What follows is a table of 12 crystals of two elements with their Debye temperature, elastic constant C13 and elastic constant C11, each value calculated with MACE-MPA-0+D3(BJ) in MACE.

| crystal | structure | elastic Debye temperature (K) | C13 (GPa) | C11 (GPa) |
|---|---|---|---|---|
| TiO2 | P3_121 | 269 | 1 | 35.73 |
| ZnTe | wurtzite | 204 | 31 | 79.45 |
| ZnSe | wurtzite | 263 | 40 | 101.31 |
| ZnS | wurtzite | 336 | 45 | 123.19 |
| InN | wurtzite | 366 | 77 | 196.45 |
| AgH | wurtzite | 272 | 80 | 135.29 |
| Y2O3 | R-3c | 465 | 88 | 246.80 |
| Sn3N4 | P6_3/m | 327 | 104 | 189.16 |
| ZnO | wurtzite | 387 | 104 | 198.25 |
| SnO2 | rutile | 512 | 137 | 227.96 |
| TiO2 | rutile | 739 | 145 | 251.81 |
| NbN | I4_1md | 703 | 253 | 702.43 |

The Debye temperature ranges from 204 K for ZnTe up to 739 K for TiO2 (rutile). The Debye temperature follows the elastic constant C11 fairly well, in the sense that crystals whose elastic constant C11 is higher mostly have a higher Debye temperature too. Not every pair fits, though. ZnTe has an elastic constant C11 of 79.45 GPa and TiO2 (P3_121) one of 35.73 GPa, so ZnTe is the one with the higher elastic constant C11, and still its Debye temperature of 204 K is lower than the 269 K of TiO2 (P3_121). Take ZnO 387 K, ZnS 336 K, ZnSe 263 K, ZnTe 204 K, where one element moves down its group and the rest stay the same. The Debye temperature goes down at every step.